### Computed elastic constant C13 and mean nearest-neighbour distance for crystals of space group P-3m1 that contain iodine

This table gathers elastic constant C13 and mean nearest-neighbour distance for 10 crystals of space group P-3m1 that contain iodine. All of them came from PBEsol calculations run in VASP.

```
crystal  C13 (GPa)  mean nearest-neighbour distance (Å)
CsRbI2         7.8                                3.708
Cs2NaI3       10.2                                3.553
KTlI2         12.0                                3.479
Li6I3N        14.6                                2.456
Rb2AgI3       15.1                                3.333
K2AgI3        15.4                                3.258
Na2AgI3       17.6                                3.098
Li2CuI3       18.3                                2.872
Y3Si2I        31.6                                2.879
Sc3C2I        41.4                                2.411
```

The largest mean nearest-neighbour distance belonged to CsRbI2 (3.708 Å), the smallest to Sc3C2I (2.411 Å). Crystals with a higher elastic constant C13 mostly had a smaller mean nearest-neighbour distance.

One exception was Na2AgI3 compared with Li6I3N. Its elastic constant C13 was higher, at 17.6 GPa versus 14.6 GPa, but its mean nearest-neighbour distance, at 3.098 Å, was larger than the 2.456 Å of Li6I3N. Where only one element changed, moving down its group, the mean nearest-neighbour distance went up steadily: Na2AgI3 3.098 Å, K2AgI3 3.258 Å, Rb2AgI3 3.333 Å.